## Films that contain zinc, calculated mean nearest-neighbour distance, band gap and surface energy

The table below holds mean nearest-neighbour distance, band gap and surface energy for 8 films that contain zinc. All values were calculated with r2SCAN+D4 using the unnamed plane-wave code.

| crystal | crystal structure | film | mean nearest-neighbour distance (Å) | band gap (eV) | surface energy (J/m²) |
|---|---|---|---|---|---|
| ZnSb2(001) | Pa-3 | 16.4 Å | 2.703 | 0.000 | 0.3 |
| ZnCd3O4(010) | C2/m | 4.9 Å | 2.027 | 0.241 | 1.5 |
| ZnCdO2(110) | P4/mmm | 6.8 Å | 2.156 | 0.325 | 0.8 |
| ZnHgSe2(100) | Pna2_1 | 14.3 Å | 2.465 | 1.061 | 0.3 |
| ZnHgO2(11-20) | P3m1 | 6.8 Å | 1.926 | 1.535 | 0.6 |
| Zn2Cd2SeS3(11-20) | R3m | 4.0 Å | 2.345 | 2.662 | 0.5 |
| Mg2Zn3Te5(010) | R3m | 8.7 Å | 2.636 | 2.734 | 0.4 |
| Mg3ZnO4(110) | P4/mmm | 8.5 Å | 2.091 | 3.053 | 1.2 |

ZnSb2(001) has the largest mean nearest-neighbour distance in the table, 2.703 Å. ZnHgO2(11-20) has the smallest, 1.926 Å. Crystals with a larger mean nearest-neighbour distance mostly have a lower surface energy. Mg3ZnO4(110) and ZnHgO2(11-20) go against the trend. Mean nearest-neighbour distance: 2.091 Å and 1.926 Å. Surface energy: 1.2 J/m² and 0.6 J/m², so the surface energy of Mg3ZnO4(110) is higher.